**The formation energies of crystals of space group Pmmm as calculated**

Using Quantum ESPRESSO with PBEsol, the formation energies were calculated for 9 crystals of space group Pmmm, and the table below presents them side by side. While the other values are calculated, the mean atomic mass simply follows from the chemical formula of each crystal.

| crystal | mean atomic mass (u) | formation energy (eV/atom) |
|---|---|---|
| ZrTiO4 | 34 | -3.23 |
| Sc2InN3 | 41 | -1.31 |
| ZrHf3Se8 | 105 | -0.99 |
| Zr2TiMoB8 | 34 | -0.92 |
| TiNbGe2 | 72 | -0.42 |
| Fe3NiSi8 | 38 | -0.42 |
| Cr4CN3 | 33 | -0.37 |
| Co3Pd3Si2 | 69 | -0.27 |
| AlCo2Pt | 85 | -0.25 |

- Of all the crystals in the table, AlCo2Pt has the highest formation energy, at -0.25 eV/atom, whereas ZrTiO4 has the lowest formation energy, at -3.23 eV/atom.
- The mean atomic mass does not appear to follow the formation energy in any clear way for these crystals.
- A mean formation energy of -1.71 eV/atom is found for the 3 crystals that contain zirconium, against -0.51 eV/atom for all the rest.